Calculated band gaps for crystals of space group Imm2

The table lists 13 crystals of space group Imm2 with their band gaps, calculated with HSE06 in VASP 6.6.1. Each crystal structure had been relaxed with PBEsol beforehand. The mean atomic mass was obtained from the chemical formula rather than from the calculations.

```
crystal        band gap (eV)  mean atomic mass (u)
Al2GaAs2P               2.13                  50.8
In2BSbAs2               0.87                  85.3
B3P2N                   1.46                  18.1
In3SbP2                 0.76                  88.0
YScAl2O6                5.65                  28.4
ZnCd2SeS2               2.23                  72.2
CdHgPb6Te6Se2           0.56                 155.0
Al2GaBi2P               0.20                  95.4
SrSc2TiO6               4.46                  32.1
Al2GaSb2P               1.12                  66.4
Ga3SbP2                 1.40                  65.5
Cd2PbTe3                1.82                 135.8
MgHg2Te2Se              0.74                 126.6
```

The band gap ranges from 0.20 eV for Al2GaBi2P to 5.65 eV for YScAl2O6. Crystals with a higher mean atomic mass mostly have a smaller band gap.

Cd2PbTe3 and In2BSbAs2 go against this tendency: Cd2PbTe3 has the higher mean atomic mass (135.8 u against 85.3 u), yet its band gap, 1.82 eV, is larger than that of In2BSbAs2, 0.87 eV. ZnCd2SeS2 and B3P2N form a further exception: ZnCd2SeS2 has the higher mean atomic mass (72.2 u against 18.1 u), yet its band gap of 2.23 eV is larger than the 1.46 eV of B3P2N. One element descends its group in the series Al2GaAs2P 2.13 eV, Al2GaSb2P 1.12 eV, Al2GaBi2P 0.20 eV, and the band gap becomes smaller at each step. Not all of these crystals have been made, and calculations like these cannot show whether they can be.